Status of the defect formation energy and maximum shift of a host atom calculations for scandium vacancies

This report covers 13 scandium vacancies. For each of them I calculated the defect formation energy and maximum shift of a host atom with PET-OMat-S in UPET, and the table gives the values.

```
crystal     crystal structure                                      defect  defect formation energy (eV)  max. shift of a host atom (Å)
Sc5InN6                  P2/m  Sc vacancy (site 2 of 3), cell of 23 atoms                          9.16                           0.13
YSc3InN5                   Cm  Sc vacancy (site 1 of 3), cell of 29 atoms                          8.79                           0.25
ScInN2                   C2/m  Sc vacancy (site 1 of 2), cell of 23 atoms                          8.47                           0.16
YSc3In2N6                Pmm2  Sc vacancy (site 1 of 3), cell of 23 atoms                          8.34                           0.26
MgSc2S4                spinel                Sc vacancy, cell of 27 atoms                          7.47                           0.88
ScN               zinc blende                Sc vacancy, cell of 31 atoms                          5.91                           0.33
ScAlCS                   Pmm2                Sc vacancy, cell of 31 atoms                          5.79                           0.39
Sc5PN4                   R-3m  Sc vacancy (site 2 of 3), cell of 29 atoms                          5.74                           0.19
Sc2BC2                 I4/mmm                Sc vacancy, cell of 24 atoms                          4.40                           0.25
Sc2Au2GeSn              P-4m2  Sc vacancy (site 1 of 2), cell of 23 atoms                          2.99                           0.10
ScZrCu2                P4/mmm                Sc vacancy, cell of 31 atoms                          2.19                           0.16
LiScSn           half-Heusler                Sc vacancy, cell of 23 atoms                          0.71                           0.83
ScNi2             cubic Laves                Sc vacancy, cell of 23 atoms                          0.39                           0.48
```

Among these results, the Sc vacancy in ScNi2 has the lowest defect formation energy (0.39 eV) and the Sc vacancy in Sc5InN6 the highest defect formation energy (9.16 eV). I looked for a trend between defect formation energy and maximum shift of a host atom but found none that is clear in these data. The 4 crystals that contain indium have a mean defect formation energy of 8.69 eV, while the others average 3.95 eV.

The defects are neutral, and their energies are for atoms exchanged with the pure elements.